### Results for crystals of two elements: Fermi velocity and density of states near the Fermi level

Below are calculated values for 14 crystals of two elements. The table gives the Fermi velocity and density of states near the Fermi level, computed with r2SCAN in the unnamed plane-wave code. Relaxation of the structures was done earlier, with PBE. The mean atomic mass is not a result of the calculations. It follows from the formula.

```
crystal               mean Fermi velocity (×10⁵ m/s)  DOS within 0.2 eV of the Fermi level (states/eV per atom)  mean atomic mass (u)
Ni2Si (antifluorite)                             4.4                                                       0.69                  48.5
AlCu3 (Fm-3m)                                   12.0                                                       0.26                  54.4
MnAs (NiAs type)                                 5.5                                                       0.45                  64.9
NiAs (NiAs type)                                 5.7                                                       0.52                  66.8
Ni3Ru (R-3m)                                     2.9                                                       1.41                  69.3
CoRh (R-3m)                                      4.2                                                       1.04                  80.9
LaMg (CsCl type)                                 3.6                                                       1.02                  81.6
ZnPd (P4/mmm)                                   11.0                                                       0.21                  85.9
ScAg2 (I4/mmm)                                   5.4                                                       0.38                  86.9
WN (WC type)                                     7.2                                                       0.50                  98.9
NaTl (Fd-3m)                                     6.8                                                       0.32                 113.7
CuPt (R-3m)                                      7.9                                                       0.40                 129.3
Cd2Bi (Fmmm)                                    10.1                                                       0.43                 144.6
Cd2Bi (P-6m2)                                    9.8                                                       0.44                 144.6
```

AlCu3 has the highest Fermi velocity in the table, 12.0 ×10⁵ m/s. Ni3Ru has the lowest, 2.9 ×10⁵ m/s. As a tendency, the density of states near the Fermi level is lower in crystals whose Fermi velocity is higher. Compare WN with ScAg2. The Fermi velocity is 7.2 ×10⁵ m/s for WN and 5.4 ×10⁵ m/s for ScAg2. The density of states near the Fermi level is 0.50 states/eV per atom for WN and 0.38 states/eV per atom for ScAg2, so it is higher for the crystal with the higher Fermi velocity. The 3 crystals that contain nickel have a mean Fermi velocity of 4.3 ×10⁵ m/s. The others have a mean of 7.6 ×10⁵ m/s.